Maximum atomic spin moment and gap between filled and empty levels of point defects in crystals that contain fluorine

Listed below are the maximum atomic spin moment and gap between filled and empty levels of 12 point defects in crystals that contain fluorine. All values were calculated with PBE0@PBE using GPAW 26.7.0. Structures relaxed beforehand with PBEsol were used.

| crystal | crystal structure | defect | max. spin moment of an atom (μB) | gap between filled and empty levels (eV) |
|---|---|---|---|---|
| BaIF | P4/nmm | I vacancy, cell of 23 atoms | 0.0 | 1.46 |
| RbKAs2F12 | P-1 | Si-doped, cell of 32 atoms | 0.1 | 1.83 |
| SnF2 | P4_12_12 | 25% In | 0.3 | 2.00 |
| LuYF6 | Fm-3m | Y interstitial, cell of 33 atoms | 0.2 | 2.06 |
| PbF2 | Pnma | 12.5% In | 0.3 | 2.08 |
| Rb2KAlF6 | Fm-3m | Hg-doped, cell of 40 atoms | 0.4 | 2.22 |
| BaInBO3F2 | P-62c | In vacancy, cell of 47 atoms | 0.4 | 2.41 |
| Tl2SiF6 | Fm-3m | Zn-doped, cell of 36 atoms | 0.4 | 2.66 |
| LiF | rock salt | F vacancy, cell of 53 atoms | 0.0 | 3.15 |
| SrCaF4 | R-3m | Ag-doped, −1.5% biaxial strain in the (0001) plane, cell of 24 atoms | 0.6 | 3.26 |
| CsBrF4 | Immm | F vacancy (site 1 of 3), cell of 23 atoms | 0.4 | 3.48 |
| LiNbF6 | R-3 | 16.7% O | 0.5 | 3.67 |

A gap between filled and empty levels of 3.67 eV is calculated for LiNbF6 with 16.7% O, the largest value in the table. The smallest, 1.46 eV, belongs to the I vacancy in BaIF. A tendency is seen for the maximum atomic spin moment to be larger in crystals whose gap between filled and empty levels is larger. The F vacancy in LiF does not follow this tendency. Compared with SnF2 with 25% In, it has the larger gap between filled and empty levels (3.15 eV against 2.00 eV), but the smaller maximum atomic spin moment (0.0 μB against 0.3 μB).